# Crystals of the NiAs type: elastic constant C11, longitudinal speed of sound, lattice parameter c and elastic constant C12

The table lists elastic constant C11, longitudinal speed of sound, lattice parameter c and elastic constant C12 for 6 crystals of the NiAs type. All values were calculated with PBE in VASP.

| crystal | C11 (GPa) | longitudinal speed of sound (km/s) | c (Å) | C12 (GPa) |
|---|---|---|---|---|
| PtPb | 114.05 | 3.0 | 5.546 | 74.9 |
| FeSe | 126.76 | 4.3 | 5.019 | 58.6 |
| PtBi | 137.47 | 3.2 | 5.571 | 94.0 |
| PtSb | 163.05 | 3.7 | 5.537 | 107.6 |
| TiAs | 164.07 | 5.9 | 6.125 | 64.6 |
| TcN | 535.78 | 7.7 | 5.668 | 142.5 |

- The trend is positive. A higher elastic constant C11 usually comes with a higher longitudinal speed of sound.
- Not every pair fits. For PtBi, the elastic constant C11 is 137.47 GPa, higher than the 126.76 GPa of FeSe. Its longitudinal speed of sound of 3.2 km/s is lower than the 4.3 km/s of FeSe.
- The 3 crystals that contain platinum have a mean longitudinal speed of sound of 3.3 km/s. The others average 6.0 km/s.
- By elastic constant C11, PtSb and TiAs are almost equal, at 163.05 GPa and 164.07 GPa. By longitudinal speed of sound, they are not, at 3.7 km/s and 5.9 km/s.
- No crystal here exceeds TcN in longitudinal speed of sound, at 7.7 km/s. None falls below PtPb, at 3.0 km/s.